# Crystals of space group P-4m2 that contain tin compared by shear modulus, volume per atom and bulk modulus

The table collects calculated shear modulus, volume per atom and bulk modulus for 13 crystals of space group P-4m2 that contain tin. The method was PET-OMat-S, and the program UPET 0.3.1.

```
crystal	shear modulus (GPa)	volume per atom (Å³)	bulk modulus (GPa)
GeSn3O8	51	13.40	142.6
Mn3Co3Sn2	47	14.03	118.1
Ni3Ag3Sn2	23	15.85	114.2
MnAl2ReSn2	51	18.42	101.6
Mn3Fe3Sn2N2	47	12.14	94.2
InPtSn	25	22.85	89.5
Sc2Au2GeSn	38	21.90	86.3
Si11Sn	54	21.49	80.5
MnAl2FeSn2	42	17.22	78.0
SiGe2Sn	35	25.69	54.7
HfGe2Sn	7	29.72	52.8
KLiSnN2	21	17.62	52.0
CdSnAs2	18	29.57	43.5
```

Crystals with a higher bulk modulus mostly have a smaller volume per atom. An exception is InPtSn: its bulk modulus is higher than that of KLiSnN2 (89.5 GPa against 52.0 GPa), yet its volume per atom is larger (22.85 Å³ against 17.62 Å³). Looking down the column for volume per atom, we find the largest value for HfGe2Sn (29.72 Å³) and the smallest for Mn3Fe3Sn2N2 (12.14 Å³).